**Log entry: density and volume per atom of crystals of two elements**

For 6 crystals of two elements I ran PBE calculations in the unnamed plane-wave code to get the density and volume per atom. The values are in the table. The mean atomic mass is not a result of the calculations. It follows from the formula.

| crystal | structure | mean atomic mass (u) | density (g/cm³) | volume per atom (Å³) |
|---|---|---|---|---|
| Nb4C | F-43m | 77 | 6.194 | 20.57 |
| NaP3 | P-31m | 29 | 2.138 | 22.50 |
| SiC | Cmc2_1 | 20 | 3.171 | 10.50 |
| PC5 | P-31m | 15 | 2.217 | 11.36 |
| Sn2Sb | P4/nmm | 120 | 6.749 | 29.46 |
| Al3Ag5 | P6/mmm | 78 | 5.707 | 22.56 |

The volume per atom runs from 10.50 Å³ for SiC up to 29.46 Å³ for Sn2Sb. The mean atomic mass and the volume per atom tend to rise together in this table, although a few rows break the pattern. Nb4C and NaP3 do not fit the trend: mean atomic mass 77 u against 29 u, yet volume per atom 20.57 Å³ against 22.50 Å³, so the volume per atom of Nb4C is smaller. Taking only the 3 crystals that contain carbon, I get a mean volume per atom of 14.14 Å³. The others give 24.84 Å³.